## Volume per atom, density of states near the Fermi level and band gap of crystals of space group P-31m that contain oxygen

For 7 crystals of space group P-31m that contain oxygen, the table gives the volume per atom, density of states near the Fermi level and band gap as calculated with r2SCAN in the unnamed code.

| crystal | volume per atom (Å³) | DOS within 0.2 eV of the Fermi level (states/eV per atom) | band gap (eV) |
|---|---|---|---|
| CaCo2O6 | 11.185 | 0.548 | 0.00 |
| BaRu2O6 | 14.775 | 0.590 | 0.00 |
| Ti6NO2 | 12.109 | 0.634 | 0.00 |
| Ti6O | 15.230 | 0.688 | 0.00 |
| Mn2ZnO6 | 9.631 | 0.411 | 0.00 |
| Sc6O | 20.993 | 1.438 | 0.00 |
| Y6O | 27.884 | 1.380 | 0.00 |

A higher density of states near the Fermi level generally goes with a larger volume per atom. Ti6NO2 and BaRu2O6 run against this tendency. Ti6NO2 has the higher density of states near the Fermi level, 0.634 states/eV per atom against 0.590 states/eV per atom, but its volume per atom, 12.109 Å³, is smaller than the 14.775 Å³ of BaRu2O6. Highest value of volume per atom: Y6O, 27.884 Å³. Lowest value: Mn2ZnO6, 9.631 Å³.